### Crystals of the CsCl type: densities of states near the Fermi level

GPAW was used to calculate densities of states near the Fermi level at the rSCAN level for 7 crystals of the CsCl type, and the table reports the values obtained. The geometries are those obtained from an earlier relaxation with PBE. The column for mean atomic mass is derived from the composition alone.

| crystal | DOS within 0.2 eV of the Fermi level (states/eV per atom) | mean atomic mass (u) |
|---|---|---|
| LiAg | 0.28 | 57.4 |
| AlPd | 0.30 | 66.7 |
| FeCo | 0.35 | 57.4 |
| AlCo | 0.37 | 43.0 |
| TiCo | 0.61 | 53.4 |
| FePd | 1.08 | 81.1 |
| TiCu | 1.91 | 55.7 |

Density of states near the Fermi level ranges from 0.28 states/eV per atom for LiAg to 1.91 states/eV per atom for TiCu. Sorting the entries by density of states near the Fermi level does not produce any recognizable order in mean atomic mass.